We ran PBEsol calculations in Quantum ESPRESSO 7.5 on 9 crystals that contain sulfur, and what you see in the table are the resulting band gap, volume per atom and density. So the band gaps here, from PBEsol, are likely smaller than measured ones, as is usual for this method.

```
crystal        structure  band gap (eV)  volume per atom (Å³)  density (g/cm³)
LiHS                Ama2          3.226                15.204             1.46
SiS2              P6_222          1.976                26.043             1.96
K2Li2TeS            Imma          2.624                25.179             2.77
Rb2S        antifluorite          2.020                37.226             3.02
Mg3SeS2            P-6m2          1.941                18.602             3.21
Nb2Pd3S8            Pbam          0.512                19.942             4.88
Zn3CdSe2S2          Cmm2          1.206                22.058             4.99
ScBiS2              C2/c          0.000                23.907             5.52
Sn2TeS                Cm          0.000                27.019             6.10
```

A crystal with a larger band gap here usually has a lower density, though it isn't a strict rule. If you compare K2Li2TeS with SiS2, it goes against the trend. K2Li2TeS has the larger band gap (2.624 eV against 1.976 eV), and still its density (2.77 g/cm³) is higher than that of SiS2 (1.96 g/cm³). For density, the two ends are Sn2TeS at 6.10 g/cm³ and LiHS at 1.46 g/cm³.